## Calculated volume per atom and density of crystals of two elements

The table lists the calculated volume per atom and density of 12 crystals of two elements, obtained with PBE in VASP. The mean atomic mass follows from the formula and is not a calculated result.

| crystal | volume per atom (Å³) | mean atomic mass (u) | density (g/cm³) |
|---|---|---|---|
| Li3Sc (P4/mmm) | 21.4 | 16.44 | 1.28 |
| BeS (Pnma) | 16.1 | 20.54 | 2.11 |
| Mg3C (P6_3/mcm) | 18.4 | 21.23 | 1.92 |
| Mg3C (Cu3Au type) | 15.2 | 21.23 | 2.32 |
| Si5Te (Cmmm) | 21.7 | 44.67 | 3.42 |
| Mg3Hf (Cu3Au type) | 21.8 | 62.85 | 4.79 |
| LaB (Fd-3m) | 19.3 | 74.86 | 6.44 |
| GdMn3 (Cu3Au type) | 17.6 | 80.52 | 7.59 |
| InAs2 (P6_3/mmc) | 25.8 | 88.22 | 5.67 |
| Sr3Os (P4/mmm) | 31.4 | 113.27 | 5.99 |
| SnTe2 (rutile) | 36.9 | 124.64 | 5.61 |
| Tl2Ge (Pn-3m) | 42.2 | 160.46 | 6.31 |

A higher mean atomic mass mostly goes with a larger volume per atom. One exception is GdMn3, whose mean atomic mass (80.52 u) is higher than that of Li3Sc (16.44 u) while its volume per atom (17.6 Å³) is smaller than that of Li3Sc (21.4 Å³). In the table, the largest volume per atom belongs to Tl2Ge (42.2 Å³) and the smallest volume per atom to Mg3C (Cu3Au type) (15.2 Å³).

As PBE usually overestimates volumes slightly, the calculated densities tend to be slightly too low.